The table below lists the band gaps of 12 crystals of three elements, calculated with LDA in FLEUR MaX-R8.1. The geometries entering these calculations come from a prior relaxation with PBE+D3(BJ). We should add that the mean atomic mass does not come from the calculations, since it is fixed by the chemical formula alone.

```
crystal,structure,band gap (eV),mean atomic mass (u)
NbMoSe4,Cm,0.00,84.12
AsPTe3,C2/m,0.17,97.74
LiLaBr4,R-3m,1.79,77.58
SnSeS,P2/m,0.57,76.58
ZrSn4Se10,P-3m1,0.15,90.38
W4Se5S3,P3m1,0.65,102.20
LaInTe3,P3m1,0.64,127.31
WBiBr,P-6m2,0.00,157.57
WMoTe4,P-6m2,0.62,131.70
ScNbSe4,P-6m2,0.00,75.62
Nb2CS2,R-3m,0.00,52.39
NbTeSe,P3m1,0.00,99.83
```

The mean atomic mass does not appear to follow the band gap in any clear way across this table.